Listed here are 19 films with (001) faces that contain silicon with their mean nearest-neighbour distance, surface energy, density of states near the Fermi level and work function. All values were calculated with r2SCAN in the unnamed plane-wave code.

| crystal | crystal structure | film | mean nearest-neighbour distance (Å) | surface energy (J/m²) | DOS within 0.2 eV of the Fermi level (states/eV per atom) | work function (eV) |
|---|---|---|---|---|---|---|
| W2MoSi6(001) | C2/m | 8.9 Å | 2.5124 | 2.92 | 0.41 | 4.0 |
| TiNiSi(001) | Pnma | 10.4 Å | 2.3794 | 2.83 | 0.73 | 3.9 |
| TiSi(001) | Pnma | 7.4 Å | 2.4490 | 2.58 | 0.94 | 4.1 |
| HfTa2Si6(001) | C222 | 6.6 Å | 2.5665 | 2.49 | 0.75 | 4.1 |
| ZrSi(001) | Pnma | 10.6 Å | 2.5745 | 2.39 | 0.63 | 3.9 |
| TiMo2Si6(001) | C222 | 19.5 Å | 2.5034 | 2.17 | 0.38 | 4.3 |
| Ti2MoSi6(001) | C222 | 12.9 Å | 2.5434 | 2.07 | 0.58 | 3.7 |
| TiSi2(001) | Fddd | 12.8 Å | 2.5031 | 2.02 | 0.55 | 3.6 |
| NiSi(001) | Pmmn | 14.0 Å | 2.3249 | 2.01 | 0.36 | 4.6 |
| Ta2NbSi2Ge4(001) | C222 | 6.7 Å | 2.6235 | 1.97 | 0.92 | 4.3 |
| Co2PtSi6(001) | Immm | 17.3 Å | 2.3018 | 1.95 | 0.35 | 5.0 |
| NiPdSi2(001) | P2_1/m | 11.8 Å | 2.3068 | 1.81 | 0.38 | 4.6 |
| CoNiSiGe(001) | P2_1/m | 11.7 Å | 2.2658 | 1.79 | 0.45 | 4.3 |
| TiSiGe(001) | C2/c | 10.8 Å | 2.5328 | 1.79 | 0.58 | 3.9 |
| LaRhSi(001) | P2_13 | 12.7 Å | 2.5284 | 1.43 | 0.56 | 3.2 |
| BaPt4Si4(001) | I4/m | 6.9 Å | 2.4731 | 1.13 | 0.43 | 4.1 |
| NiPdSiGe(001) | P2_1 | 5.6 Å | 2.3561 | 0.91 | 0.40 | 4.7 |
| Ni2SiGe(001) | P2_1 | 9.2 Å | 2.2877 | 0.70 | 0.28 | 4.6 |
| Si2C(001) | Fd-3m | 6.1 Å | 1.9750 | 0.64 | 0.34 | 3.8 |

Where the density of states near the Fermi level is higher, the mean nearest-neighbour distance is in most cases larger too. One case against the tendency: TiSi(001), with a higher density of states near the Fermi level than Ti2MoSi6(001) (0.94 states/eV per atom against 0.58 states/eV per atom), has a mean nearest-neighbour distance of 2.4490 Å, which is smaller than the 2.5434 Å of Ti2MoSi6(001). At 0.94 states/eV per atom, the density of states near the Fermi level of TiSi(001) is the highest in the table, while Ni2SiGe(001) has the lowest, 0.28 states/eV per atom.